Using CP2K and LDA, the net spin moments per atom were calculated for 12 crystals that contain potassium, as listed in the table below. The structures used here come from an earlier relaxation with PBE. Keep in mind that the mean atomic mass comes straight from the formula, not from the calculations. Not every crystal here has necessarily been made. Calculations like these cannot tell which ones can be, and some exist only on paper.

```json
[
  {"crystal": "K2Mn2O3", "structure": "P2_1/c", "mean atomic mass (u)": 33.72, "net moment per atom (μB)": 1.429},
  {"crystal": "KMnF3", "structure": "cubic perovskite", "mean atomic mass (u)": 30.21, "net moment per atom (μB)": 1.000},
  {"crystal": "KCrF3", "structure": "C2/m", "mean atomic mass (u)": 29.62, "net moment per atom (μB)": 0.800},
  {"crystal": "RbKMnF4", "structure": "I4mm", "mean atomic mass (u)": 36.50, "net moment per atom (μB)": 0.714},
  {"crystal": "K2MgMnF6", "structure": "C2/m", "mean atomic mass (u)": 27.14, "net moment per atom (μB)": 0.500},
  {"crystal": "K2MgCrF6", "structure": "I4/mmm", "mean atomic mass (u)": 26.85, "net moment per atom (μB)": 0.400},
  {"crystal": "KLaCr2O6", "structure": "P4/mmm", "mean atomic mass (u)": 37.80, "net moment per atom (μB)": 0.400},
  {"crystal": "KMnP2S7", "structure": "C2", "mean atomic mass (u)": 34.58, "net moment per atom (μB)": 0.363},
  {"crystal": "KCrP2S7", "structure": "C2", "mean atomic mass (u)": 34.31, "net moment per atom (μB)": 0.273},
  {"crystal": "KNiO2", "structure": "I-42d", "mean atomic mass (u)": 32.45, "net moment per atom (μB)": 0.000},
  {"crystal": "KNaNiF4", "structure": "I4mm", "mean atomic mass (u)": 28.11, "net moment per atom (μB)": 0.000},
  {"crystal": "KMnO2", "structure": "I-42d", "mean atomic mass (u)": 31.51, "net moment per atom (μB)": 0.000}
]
```

The mean atomic mass and the net spin moment per atom vary largely independently of each other across the table.